Listed here are 10 crystals of space group I4_1/amd and their mean nearest-neighbour distance, density and bulk modulus, each value calculated by the unnamed code with r2SCAN.

```
crystal  mean nearest-neighbour distance (Å)  density (g/cm³)  bulk modulus (GPa)
TiNbC2                                 2.185              6.4                 290
WB                                     2.102             15.6                 361
MoB                                    2.089              8.6                 325
ZrO2                                   2.073              4.8                 186
SnO2                                   2.055              6.1                 166
NbO2                                   2.007              5.9                 200
ZnCr2O4                                1.970              5.4                 200
SrWO4                                  1.902              5.5                  68
CaWO4                                  1.873              5.3                  81
TaGaO4                                 1.839              7.9                 258
```

Of all entries, WB has the highest bulk modulus, 361 GPa, and SrWO4 the lowest bulk modulus, 68 GPa. Bulk modulus tends to be higher where density is higher. Compare SrWO4 and ZrO2. SrWO4 has a higher density (5.5 g/cm³ vs 4.8 g/cm³), but its bulk modulus is lower: 68 GPa vs 186 GPa. With density at 5.4 g/cm³ for ZnCr2O4 and 5.5 g/cm³ for SrWO4, bulk modulus still separates them: 200 GPa and 68 GPa.